A comparison of elastic constant C13, elastic constant C44, volume per atom and shear modulus among crystals that contain magnesium

The elastic constant C13, elastic constant C44, volume per atom and shear modulus shown below for 13 crystals that contain magnesium were calculated with PET-OMat-S, with every run done in UPET 0.3.1.

```json
[
  {"crystal": "Mg4SiGeO8", "structure": "P3m1", "C13 (GPa)": 56, "C44 (GPa)": 68.3, "volume per atom (Å³)": 11.1, "shear modulus (GPa)": 57.31},
  {"crystal": "Mg3CdTe3Se", "structure": "P4/mmm", "C13 (GPa)": 29, "C44 (GPa)": 28.1, "volume per atom (Å³)": 26.0, "shear modulus (GPa)": 30.46},
  {"crystal": "Sr2MgS3", "structure": "P-3m1", "C13 (GPa)": 35, "C44 (GPa)": 36.0, "volume per atom (Å³)": 24.3, "shear modulus (GPa)": 29.47},
  {"crystal": "GdMg2Pt9", "structure": "R-3m", "C13 (GPa)": 107, "C44 (GPa)": 8.8, "volume per atom (Å³)": 18.0, "shear modulus (GPa)": 25.91},
  {"crystal": "MgTiBi2S6", "structure": "R3", "C13 (GPa)": 34, "C44 (GPa)": 23.3, "volume per atom (Å³)": 23.2, "shear modulus (GPa)": 22.78},
  {"crystal": "YMgBiSb", "structure": "P4/nmm", "C13 (GPa)": 26, "C44 (GPa)": 21.9, "volume per atom (Å³)": 27.1, "shear modulus (GPa)": 22.29},
  {"crystal": "MgCd3Cu2O6", "structure": "P31m", "C13 (GPa)": 80, "C44 (GPa)": 15.1, "volume per atom (Å³)": 14.4, "shear modulus (GPa)": 18.47},
  {"crystal": "MgSiAs2", "structure": "P3m1", "C13 (GPa)": 31, "C44 (GPa)": 20.8, "volume per atom (Å³)": 24.7, "shear modulus (GPa)": 16.25},
  {"crystal": "Mg3Sb2", "structure": "P-3m1", "C13 (GPa)": 25, "C44 (GPa)": 13.9, "volume per atom (Å³)": 26.5, "shear modulus (GPa)": 14.48},
  {"crystal": "Mg2HgAs2", "structure": "P3m1", "C13 (GPa)": 33, "C44 (GPa)": 14.7, "volume per atom (Å³)": 22.4, "shear modulus (GPa)": 14.17},
  {"crystal": "NaMgGa2Ge2", "structure": "P3m1", "C13 (GPa)": 26, "C44 (GPa)": 28.1, "volume per atom (Å³)": 20.1, "shear modulus (GPa)": 9.35},
  {"crystal": "Mg2AsI", "structure": "R3m", "C13 (GPa)": 6, "C44 (GPa)": 3.8, "volume per atom (Å³)": 33.1, "shear modulus (GPa)": 7.85},
  {"crystal": "MgCuTe2", "structure": "P3m1", "C13 (GPa)": 33, "C44 (GPa)": 4.4, "volume per atom (Å³)": 29.7, "shear modulus (GPa)": 6.60}
]
```

Where the volume per atom is larger, the elastic constant C13 is usually lower. Compare MgCuTe2 and NaMgGa2Ge2. The volume per atom of MgCuTe2 (29.7 Å³) is larger than that of NaMgGa2Ge2 (20.1 Å³), but the elastic constant C13 of MgCuTe2 (33 GPa) is higher than that of NaMgGa2Ge2 (26 GPa). Sr2MgS3 and Mg2HgAs2 also go against the tendency: Sr2MgS3 has the larger volume per atom (24.3 Å³ against 22.4 Å³), yet its elastic constant C13 is higher than that of Mg2HgAs2 (35 GPa against 33 GPa). The highest elastic constant C13 in the table, 107 GPa, is found for GdMg2Pt9. At the other end, Mg2AsI has the lowest elastic constant C13, 6 GPa.